### Gap between filled and empty levels, change in volume per atom and distance to the site's neighbours in a set of tin-doped crystals that contain oxygen

Here we look at 8 tin-doped crystals that contain oxygen. Their gap between filled and empty levels, change in volume per atom and distance to the site's neighbours were calculated with PBEsol in the unnamed plane-wave code and are given in the table.

| crystal | crystal structure | defect | gap between filled and empty levels (eV) | change in volume (%) | mean distance to neighbours (Å) |
|---|---|---|---|---|---|
| AlAgO2 | R-3m | Sn-doped, cell of 28 atoms | 0.0 | 5.356 | 2.064 |
| V2O5 | C2/c | Sn-doped, cell of 42 atoms | 0.0 | 2.440 | 2.010 |
| NbGa2SbO8 | Cm | Sn-doped, cell of 48 atoms | 0.0 | 2.260 | 2.064 |
| HfTi3O8 | Immm | Sn-doped, cell of 36 atoms | 2.1 | 1.471 | 2.058 |
| Zn2CuAs2O8 | P-1 | Sn-doped, cell of 26 atoms | 0.0 | 1.169 | 1.975 |
| PbSb2S3O3 | Cm | Sn-doped, cell of 27 atoms | 0.1 | 0.308 | 2.091 |
| ScTaPb2O6 | Pmm2 | Sn-doped, cell of 40 atoms | 2.3 | 0.015 | 2.550 |
| Ti3PbO7 | P2_1/m | Sn-doped, cell of 44 atoms | 1.5 | −0.387 | 2.394 |

On the whole, the change in volume per atom goes down as the gap between filled and empty levels goes up: where the gap between filled and empty levels is larger, the change in volume per atom tends to be smaller. Not every pair fits. Sn-doped HfTi3O8 has a gap between filled and empty levels of 2.1 eV and Sn-doped PbSb2S3O3 one of 0.1 eV, so the gap between filled and empty levels of Sn-doped HfTi3O8 is larger, but the change in volume per atom of Sn-doped HfTi3O8 is larger: 1.471 %, compared with 0.308 % for Sn-doped PbSb2S3O3. Averaged over the 3 crystals that contain lead, the gap between filled and empty levels is 1.3 eV. For the rest it is 0.4 eV.